Results for crystals of space group I-4: volume per atom and lattice parameter c

For 9 crystals of space group I-4, volume per atom and lattice parameter c were calculated with r2SCAN+SOC using the unnamed code. The results are given below.

```
crystal      volume per atom (Å³)   c (Å)
LiCuHgPbTe4                  32.4  12.459
In2CuAgSe4                   26.2  11.882
Cd2SiGeAs4                   24.6  11.120
In2AgAuS4                    24.3  11.405
GaAuSnS4                     23.6  10.435
Cu2ZnSnSe4                   23.1  11.384
HfZnCu2Se4                   22.9  11.415
Cu2ZnSnS4                    19.8  10.821
MgSi2GeN4                    11.4   7.866
```

Volume per atom and lattice parameter c tend to move together here. Crystals with a larger volume per atom mostly show a larger lattice parameter c. The tendency does not hold for Cd2SiGeAs4 compared with HfZnCu2Se4. With volume per atom values of 24.6 Å³ and 22.9 Å³, their lattice parameters c are 11.120 Å and 11.415 Å, so the lattice parameter c of Cd2SiGeAs4 is smaller. The largest volume per atom in the table belongs to LiCuHgPbTe4 (32.4 Å³), the smallest to MgSi2GeN4 (11.4 Å³).